## Point defects in crystals that contain indium and their change in volume per atom and distance to the site's neighbours

The following table gives change in volume per atom and distance to the site's neighbours for 11 point defects in crystals that contain indium. Each value is a calculated one. The method is MACE-MPA-0+D3(BJ), and the program is MACE 0.3.16.

```
crystal,crystal structure,defect,change in volume (%),mean distance to neighbours (Å)
CsRbLiInCl6,F-43m,"Ge-doped, cell of 40 atoms",0.1,2.61
Al2In3As4N,R3m,"Pb-doped, cell of 30 atoms",2.4,2.71
InSbS,C2/m,"Te-doped, cell of 36 atoms",1.8,2.88
AlGaIn2Sb4,P-4m2,"Ge-doped, cell of 32 atoms",0.4,2.71
InS,R3m,"As-doped, cell of 28 atoms",0.8,2.60
GaInCu2O4,P-3m1,25% Cl,13.4,2.14
Ga6In2Se5S3,P3m1,5.56% Cd,0.8,2.64
In2CdSe4,P-42m,"P-doped, cell of 28 atoms",-1.2,2.50
In2TeSe,P6_3mc,"Pb-doped, cell of 32 atoms",0.2,2.90
In5AsP2N2,I-4m2,20% Sn,0.1,2.56
Sc2Al2InN5,R-3m,12.5% Zr,0.5,2.21
```

In this set, the distance to the site's neighbours does not follow the change in volume per atom in any clear way. The mean change in volume per atom is 4.9 % for the 3 crystals that contain gallium. It is 0.6 % for the remaining ones.